## Crystals of space group P-6m2 that contain selenium: lattice parameter a and formation energy

The values below are calculated, not measured. They give the lattice parameter a and formation energy of 9 crystals of space group P-6m2 that contain selenium, from rev-vdW-DF2 runs in VASP 6.6.1.

| crystal | a (Å) | formation energy (eV/atom) |
|---|---|---|
| NbMoSe4 | 3.3759 | −0.7663 |
| TaMoSe4 | 3.3779 | −0.7344 |
| VMoSe4 | 3.3115 | −0.6996 |
| NbMnSe4 | 3.4067 | −0.6027 |
| Mo2Te2SeS | 3.3775 | −0.5044 |
| NbAlTe2Se2 | 3.6295 | −0.4147 |
| MgGeTeSe | 4.7146 | −0.4120 |
| TaInSe4 | 3.5422 | −0.4067 |
| TaTlSe4 | 3.5617 | −0.2133 |

Of all crystals here, TaTlSe4 has the highest formation energy. Its value is −0.2133 eV/atom. The lowest formation energy belongs to NbMoSe4, with −0.7663 eV/atom. Crystals with a higher formation energy mostly have a larger lattice parameter a as well. There are exceptions. Compare TaInSe4 and NbAlTe2Se2: formation energy −0.4067 eV/atom and −0.4147 eV/atom, lattice parameter a 3.5422 Å and 3.6295 Å. Here the crystal with the higher formation energy has the smaller lattice parameter a, against the trend. Compare MgGeTeSe with TaInSe4. Their formation energy is close, −0.4120 eV/atom and −0.4067 eV/atom. But the lattice parameter a is 4.7146 Å for MgGeTeSe and 3.5422 Å for TaInSe4. Going down a group changes one element in VMoSe4 −0.6996 eV/atom, NbMoSe4 −0.7663 eV/atom, TaMoSe4 −0.7344 eV/atom. The formation energy does not simply rise or fall.